Calculated minimum direct gaps for crystals of space group P6_3/mmc

Below are the minimum direct gaps of 11 crystals of space group P6_3/mmc. None of these numbers are measured. They come from rSCAN calculations done in Quantum ESPRESSO. Before these calculations, the structures had been relaxed with a different method, r2SCAN. The mean atomic mass is listed for reference. It is fixed by the formula rather than computed.

| crystal | mean atomic mass (u) | minimum direct gap (eV) |
|---|---|---|
| CaH2 | 14.03 | 2.85 |
| NaLiO2 | 15.48 | 2.75 |
| MgCN2 | 16.08 | 4.55 |
| CaCN2 | 20.03 | 3.88 |
| SiO2 | 20.03 | 5.99 |
| TiO2 | 26.62 | 3.89 |
| Si | 28.09 | 1.21 |
| YAlO3 | 32.78 | 4.59 |
| RbO | 50.73 | 2.71 |
| Ba3CaTa2O9 | 63.86 | 3.91 |
| Ba3SrTa2O9 | 67.03 | 4.17 |

Comparing the mean atomic mass with the minimum direct gap across the table, no obvious trend shows up. The minimum direct gap is largest for SiO2, with 5.99 eV, and smallest for Si, with 1.21 eV.